For 6 films that contain cadmium, the surface energy, electron affinity and band gap were calculated with r2SCAN using VASP 6.6.1, and the results are given below.

```
crystal,crystal structure,film,surface energy (J/m²),electron affinity (eV),band gap (eV)
Ga4CdAs4S(11-20),R3m,4.0 Å,0.5,3.505,2.08
CdZnS2(110),I-42d,7.9 Å,0.5,3.840,2.46
Cd3SeS2(100),Imm2,8.4 Å,0.4,4.170,1.99
ZnCdTe2(010),Cm,8.8 Å,0.3,3.470,2.04
CdPbTeSe(11-20),R3m,8.5 Å,0.2,3.748,1.33
CdPbSeS(10-10),P6_3mc,10.7 Å,0.2,3.696,1.84
```

The mean surface energy was 0.3 J/m² for the 3 crystals that contain selenium, and 0.4 J/m² for the rest. As a tendency, the band gap was larger for crystals with a higher surface energy. Cd3SeS2(100) was an exception when compared with ZnCdTe2(010). Its surface energy was higher, 0.4 J/m² against 0.3 J/m², and yet its band gap was smaller, 1.99 eV against 2.04 eV.